The table below lists the formation energy and minimum direct gap of 10 crystals that contain sulfur, calculated with r2SCAN in VASP.

\begin{tabular}{lrrr}
\hline
crystal & structure & formation energy (eV/atom) & minimum direct gap (eV) \\
\hline
Mg2AlCuS4 & I-42m & -1.3070 & 2.627 \\
Cs6S2ICl & P-6m2 & -1.4107 & 2.219 \\
Mg2Zn2Te3S & Pmm2 & -0.8852 & 1.694 \\
Zn3CdSe3S & R3m & -0.8300 & 1.683 \\
TaAu3Te2S2 & Cmm2 & -0.3528 & 1.480 \\
Cd5SeS4 & Cm & -0.7844 & 1.361 \\
Pb8Se5S3 & P2/m & -0.6732 & 0.645 \\
Zn4Hg2SeS5 & P3m1 & -0.6727 & 0.373 \\
Pb6Te3SeS2 & Pmmm & -0.5249 & 0.343 \\
AuSbS2 & R3m & 0.0310 & 0.334 \\
\hline
\end{tabular}

- Where a crystal has a higher formation energy than another, its minimum direct gap is in most cases smaller.
- Exceptions exist, such as TaAu3Te2S2 compared with Pb8Se5S3. The formation energy of TaAu3Te2S2 (−0.3528 eV/atom) is higher than that of Pb8Se5S3 (−0.6732 eV/atom), but its minimum direct gap (1.480 eV) is larger than 0.645 eV.
- Of all entries, AuSbS2 has the highest formation energy, at 0.0310 eV/atom, while Cs6S2ICl has the lowest formation energy, at −1.4107 eV/atom.